**Worked example: effective hole mass, effective electron mass and minimum direct gap of crystals of three elements**

Here we look at 19 crystals of three elements. Their effective hole mass, effective electron mass and minimum direct gap were calculated with GLLB-SC, using GPAW 26.7.0, and are collected in the table. A relaxation with PBEsol preceded these calculations and provided the crystal structures. The mean atomic mass is taken from the formula, not computed in the calculations.

```json
[
  {"crystal": "Cs2HgS2", "structure": "Pbam", "hole mass (mₑ)": 3.47, "mean atomic mass (u)": 106, "electron mass (mₑ)": 0.7, "minimum direct gap (eV)": 4.5},
  {"crystal": "Zn3CdTe4", "structure": "P-43m", "hole mass (mₑ)": 0.21, "mean atomic mass (u)": 102, "electron mass (mₑ)": 0.1, "minimum direct gap (eV)": 1.8},
  {"crystal": "NaSbTe2", "structure": "R-3m", "hole mass (mₑ)": 0.54, "mean atomic mass (u)": 100, "electron mass (mₑ)": 0.2, "minimum direct gap (eV)": 1.7},
  {"crystal": "MgPbSe2", "structure": "P3m1", "hole mass (mₑ)": 0.59, "mean atomic mass (u)": 97, "electron mass (mₑ)": 0.5, "minimum direct gap (eV)": 2.6},
  {"crystal": "Bi2SO2", "structure": "I4/mmm", "hole mass (mₑ)": 0.77, "mean atomic mass (u)": 96, "electron mass (mₑ)": 0.2, "minimum direct gap (eV)": 2.6},
  {"crystal": "Cd4SeS3", "structure": "Pm", "hole mass (mₑ)": 0.39, "mean atomic mass (u)": 78, "electron mass (mₑ)": 0.2, "minimum direct gap (eV)": 2.1},
  {"crystal": "CdSiAs2", "structure": "I-42d", "hole mass (mₑ)": 0.16, "mean atomic mass (u)": 73, "electron mass (mₑ)": 0.1, "minimum direct gap (eV)": 1.3},
  {"crystal": "Hf3SnO8", "structure": "Amm2", "hole mass (mₑ)": 1.79, "mean atomic mass (u)": 65, "electron mass (mₑ)": 0.6, "minimum direct gap (eV)": 5.6},
  {"crystal": "GaInP2", "structure": "R3m", "hole mass (mₑ)": 0.22, "mean atomic mass (u)": 62, "electron mass (mₑ)": 0.1, "minimum direct gap (eV)": 1.5},
  {"crystal": "IClO", "structure": "R-3", "hole mass (mₑ)": 1.32, "mean atomic mass (u)": 59, "electron mass (mₑ)": 0.8, "minimum direct gap (eV)": 2.5},
  {"crystal": "Zn6SeS5", "structure": "P3m1", "hole mass (mₑ)": 0.46, "mean atomic mass (u)": 53, "electron mass (mₑ)": 0.2, "minimum direct gap (eV)": 2.9},
  {"crystal": "Mg2PI", "structure": "R-3m", "hole mass (mₑ)": 0.44, "mean atomic mass (u)": 52, "electron mass (mₑ)": 0.3, "minimum direct gap (eV)": 3.2},
  {"crystal": "Ca3SbN", "structure": "Pm-3m", "hole mass (mₑ)": 0.25, "mean atomic mass (u)": 51, "electron mass (mₑ)": 0.2, "minimum direct gap (eV)": 1.6},
  {"crystal": "AlGa3P4", "structure": "P-43m", "hole mass (mₑ)": 0.28, "mean atomic mass (u)": 45, "electron mass (mₑ)": 0.3, "minimum direct gap (eV)": 2.7},
  {"crystal": "Ge3SnO8", "structure": "Immm", "hole mass (mₑ)": 1.71, "mean atomic mass (u)": 39, "electron mass (mₑ)": 0.3, "minimum direct gap (eV)": 3.1},
  {"crystal": "ScGaN2", "structure": "P-4m2", "hole mass (mₑ)": 1.39, "mean atomic mass (u)": 36, "electron mass (mₑ)": 0.3, "minimum direct gap (eV)": 4.3},
  {"crystal": "SiGe3O8", "structure": "Immm", "hole mass (mₑ)": 1.43, "mean atomic mass (u)": 31, "electron mass (mₑ)": 0.3, "minimum direct gap (eV)": 4.3},
  {"crystal": "CaTiO3", "structure": "Amm2", "hole mass (mₑ)": 1.42, "mean atomic mass (u)": 27, "electron mass (mₑ)": 0.9, "minimum direct gap (eV)": 4.9},
  {"crystal": "ScAlN2", "structure": "P4/mmm", "hole mass (mₑ)": 0.43, "mean atomic mass (u)": 25, "electron mass (mₑ)": 0.4, "minimum direct gap (eV)": 2.3}
]
```

Looking down the effective hole mass column, the largest value belongs to Cs2HgS2 (3.47 mₑ) and the smallest to CdSiAs2 (0.16 mₑ). As a rule, the effective hole mass and the minimum direct gap rise together here, although the rule need not hold for every pair. Check NaSbTe2 and AlGa3P4 for yourself. NaSbTe2 has the larger effective hole mass (0.54 mₑ, against 0.28 mₑ for AlGa3P4), yet its minimum direct gap (1.7 eV) is smaller than that of AlGa3P4 (2.7 eV). Another exception is found when we compare IClO with Mg2PI. The effective hole mass of IClO is larger, 1.32 mₑ against 0.44 mₑ, but its minimum direct gap is smaller: 2.5 eV for IClO and 3.2 eV for Mg2PI. The 3 crystals that contain cadmium have a mean effective hole mass of 0.25 mₑ. The others have a mean of 1.03 mₑ.